## Calculated minimum direct gap, mean nearest-neighbour distance and electron affinity of films that contain silicon

This entry collects minimum direct gap, mean nearest-neighbour distance and electron affinity for 7 films that contain silicon. The values come from r2SCAN+D4 calculations carried out in the unnamed plane-wave code.

| crystal | crystal structure | film | minimum direct gap (eV) | mean nearest-neighbour distance (Å) | electron affinity (eV) |
|---|---|---|---|---|---|
| SiO2(101) | P4_12_12 | 8.2 Å | 6.284 | 1.622 | 2.732 |
| Si3N4(0001) | P6_3/m | 5.8 Å | 2.806 | 1.653 | 3.549 |
| ThSiO4(110) | I4_1/amd | 10.1 Å | 4.745 | 1.752 | 2.521 |
| Al2Ga2SiO8(001) | C2/m | 7.5 Å | 2.260 | 1.785 | 4.605 |
| Cu2SiS3(110) | Cmc2_1 | 16.3 Å | 1.836 | 2.152 | 3.852 |
| Sr3SiO(001) | Pnma | 14.1 Å | 0.242 | 2.641 | 1.543 |
| CdSiBi2(110) | I-42d | 11.5 Å | 0.493 | 2.717 | 4.138 |

- The minimum direct gap is largest for SiO2(101), at 6.284 eV, and smallest for Sr3SiO(001), at 0.242 eV.
- On the whole, the mean nearest-neighbour distance tends to be smaller where the minimum direct gap is larger.
- ThSiO4(110) and Si3N4(0001) run against this trend. The minimum direct gap of ThSiO4(110) is larger (4.745 eV versus 2.806 eV), while its mean nearest-neighbour distance is larger (1.752 Å versus 1.653 Å).